The following table gives the effective electron mass, effective hole mass and band gap of 8 crystals that contain sulfur, as calculated in CP2K 2026.2 with optB88-vdW. The structures used here come from an earlier relaxation with r2SCAN. No calculation was needed for the mean atomic mass, since it follows from the formula.

| crystal | electron mass (mₑ) | hole mass (mₑ) | band gap (eV) | mean atomic mass (u) |
|---|---|---|---|---|
| Mg3Zn4HgS8 (R3m) | 0.17 | 0.41 | 1.742 | 49 |
| SrSeS (Cmme) | 0.76 | 0.79 | 0.951 | 66 |
| Zn2Cd3Se2S3 (Cm) | 0.10 | 0.25 | 0.935 | 72 |
| Sc2GeS4 (I-4m2) | 0.48 | 0.31 | 0.590 | 42 |
| HfSnS4 (Imma) | 0.19 | 0.72 | 0.374 | 71 |
| SrS2 (I4/mmm) | 1.14 | 0.84 | 1.556 | 51 |
| MgZn4Hg3S8 (R3m) | 0.10 | 0.27 | 0.763 | 72 |
| Cd2Bi2S4IBr (Cm) | 0.33 | 1.47 | 1.762 | 98 |

The 3 crystals that contain zinc have a mean effective electron mass of 0.12 mₑ. For the others, the mean is 0.58 mₑ. The effective electron mass and the effective hole mass mostly move in the same direction. A crystal with a larger effective electron mass usually also has a larger effective hole mass. Comparing SrSeS with Cd2Bi2S4IBr shows an exception. The effective electron mass of SrSeS is larger (0.76 mₑ against 0.33 mₑ), while its effective hole mass is smaller (0.79 mₑ against 1.47 mₑ). In the comparison of Sc2GeS4 with HfSnS4, the tendency is broken as well. The effective electron mass is 0.48 mₑ for Sc2GeS4 and 0.19 mₑ for HfSnS4, so Sc2GeS4 has the larger effective electron mass. The effective hole mass of Sc2GeS4 is still smaller, with 0.31 mₑ against 0.72 mₑ.